# Crystals that contain niobium: formation energy, mean nearest-neighbour distance and density

For 17 crystals that contain niobium, the formation energy, mean nearest-neighbour distance and density were calculated with PBE. The calculations were done in VASP 6.6.1. The table shows the results. The calculations did not produce the mean atomic mass. It was worked out from the formula.

| crystal | structure | formation energy (eV/atom) | mean nearest-neighbour distance (Å) | mean atomic mass (u) | density (g/cm³) |
|---|---|---|---|---|---|
| ZrHfNb2Se8 | P2/m | -0.6601 | 2.73 | 91 | 6.8 |
| HfNbC2 | Imma | -0.8277 | 2.27 | 74 | 10.4 |
| Ta2Nb2CN3 | Cmm2 | -0.9556 | 2.23 | 75 | 11.3 |
| NbAlO4 | Cmc2_1 | -2.6607 | 1.84 | 31 | 4.1 |
| Ba2NbPO6 | P4/mmm | -2.3708 | 2.18 | 49 | 5.9 |
| Nb2RuN3 | P-62m | -0.3886 | 2.18 | 55 | 8.6 |
| Ti3NbO8 | P2/m | -2.9309 | 1.98 | 30 | 4.6 |
| HfNb3N4 | R-3m | -1.1941 | 2.22 | 64 | 9.7 |
| Li3NbV3O8 | R-3m | -2.2572 | 2.06 | 26 | 4.3 |
| KLiTaNbO6 | R3 | -2.5995 | 2.00 | 42 | 5.3 |
| TaNbSb2 | Cm | -0.0518 | 2.80 | 129 | 10.0 |
| Ta2NbVC4 | P-6m2 | -0.1729 | 2.22 | 69 | 10.4 |
| NbRu11 | R32 | -0.0322 | 2.65 | 100 | 11.8 |
| NbSeO | Cmmm | -1.4967 | 2.24 | 63 | 6.2 |
| Nb8C7N | P-3m1 | -0.6058 | 2.22 | 53 | 7.8 |
| YbNbO4 | Cmmm | -3.1156 | 2.03 | 55 | 7.0 |
| TaNbTc2 | Heusler | -0.4185 | 2.76 | 117 | 12.1 |

In most cases, a larger mean nearest-neighbour distance goes with a higher mean atomic mass. One exception can be seen when Ba2NbPO6 is compared with YbNbO4. Ba2NbPO6 has the larger mean nearest-neighbour distance, 2.18 Å against 2.03 Å. But its mean atomic mass is lower, 49 u against 55 u. Of all crystals in the table, TaNbSb2 has the largest mean nearest-neighbour distance, at 2.80 Å. NbAlO4 has the smallest mean nearest-neighbour distance, at 1.84 Å. With PBE, volumes tend to be slightly too large. The densities then tend to be slightly too small.